Crystals that contain sulfur: computed band gap and refractive index at 589 nm

We calculated band gap and refractive index at 589 nm for 16 crystals that contain sulfur with HSE06 in VASP, and the results are collected in the table below.

| crystal | structure | band gap (eV) | refractive index at 589 nm |
|---|---|---|---|
| ZnCu2GeS4 | I-42m | 1.79 | 2.7 |
| MgPb2SeS2 | I4/mmm | 1.61 | 3.8 |
| AlCuS2 | P6_3/mmc | 2.50 | 2.5 |
| Mg3ZnSe2S2 | Cmm2 | 3.45 | 2.2 |
| MgSn2SeS2 | I4/mmm | 0.84 | 4.0 |
| Sc2CuAgS4 | P222_1 | 2.45 | 2.5 |
| CuBSeS | I2_12_12_1 | 2.58 | 2.8 |
| ScInAg2S4 | P2/m | 2.01 | 2.5 |
| CaAg2S2 | P-3m1 | 1.87 | 2.6 |
| ScAgS2 | I-42d | 2.87 | 2.4 |
| Mg2InAgS4 | I-42m | 2.87 | 2.2 |
| MgGe2SeS2 | I4/mmm | 0.87 | 4.8 |
| CuBSeS | P-4 | 2.59 | 2.7 |
| Al2TeSeS | Cc | 3.45 | 2.4 |
| ScAg2SbS4 | P2/m | 0.96 | 4.3 |
| Mg5HgSe2S4 | P3m1 | 2.24 | 2.2 |

In MgGe2SeS2 4.8, MgSn2SeS2 4.0, MgPb2SeS2 3.8, where only one element changes down a group, the refractive index at 589 nm decreases step by step. In most cases a larger band gap goes along with a lower refractive index at 589 nm. CuBSeS (I2_12_12_1) and ScInAg2S4 are a case where it does not hold. CuBSeS (I2_12_12_1) has 2.58 eV for band gap and ScInAg2S4 has 2.01 eV, yet the refractive index at 589 nm of CuBSeS (I2_12_12_1) is higher, at 2.8 against 2.5.